**Table of volume per atom and density of states near the Fermi level for crystals of two elements**

Calculations with HISS in the unnamed code gave volume per atom and density of states near the Fermi level for 8 crystals of two elements. The table collects the results.

```
crystal,structure,volume per atom (Å³),DOS within 0.2 eV of the Fermi level (states/eV per atom)
PdPt2,I4/mmm,14.9,1.07
NiPt,CsCl type,12.7,0.94
Ti3In,Cu3Au type,17.8,0.71
TiAl2,Cmcm,15.8,0.38
Mo3Si,Pm-3n,14.2,0.34
Al2Ni,P2_1/m,13.2,0.30
WB,I4_1/amd,10.2,0.23
Au5Sn,R32,18.3,0.20
```

Sorting the table by the density of states near the Fermi level does not bring the volumes per atom into any clear order. The volume per atom ranges from 10.2 Å³ for WB to 18.3 Å³ for Au5Sn.